# Crystals that contain cobalt: mean nearest-neighbour distance and density

The table holds calculated mean nearest-neighbour distance and density for 9 crystals that contain cobalt. The method was PBE, and the program was the unnamed code.

```
crystal      structure  mean nearest-neighbour distance (Å)  density (g/cm³)
Co2Pt2SiGe          Pm                               2.3760             12.7
Fe2CoNi3Pt2       C2/m                               2.5848             12.2
CoNiSi4           Imma                               2.3139              4.9
Al2Co           I4/mmm                               2.5076              4.8
CoPdO2            R-3m                               1.9369              7.8
Ti2MnCo         P4/mmm                               2.5627              6.6
CoRuSi4           Pmmn                               2.3056              5.4
ZnCoSn8           C222                               2.7253              7.3
CoNi6Pt         P4/mmm                               2.4934             10.9
```

Compare the mean nearest-neighbour distance with the density. No clear pattern appears. On average, the density is 11.9 g/cm³ for the crystals that contain platinum, of which there are 3. It is 6.1 g/cm³ for the rest.

Fe2CoNi3Pt2 and Ti2MnCo are almost alike in mean nearest-neighbour distance, with 2.5848 Å and 2.5627 Å. In density they are clearly apart, with 12.2 g/cm³ and 6.6 g/cm³. Of all the crystals, Co2Pt2SiGe has the highest density. It is 12.7 g/cm³. At the other end stands Al2Co, with 4.8 g/cm³.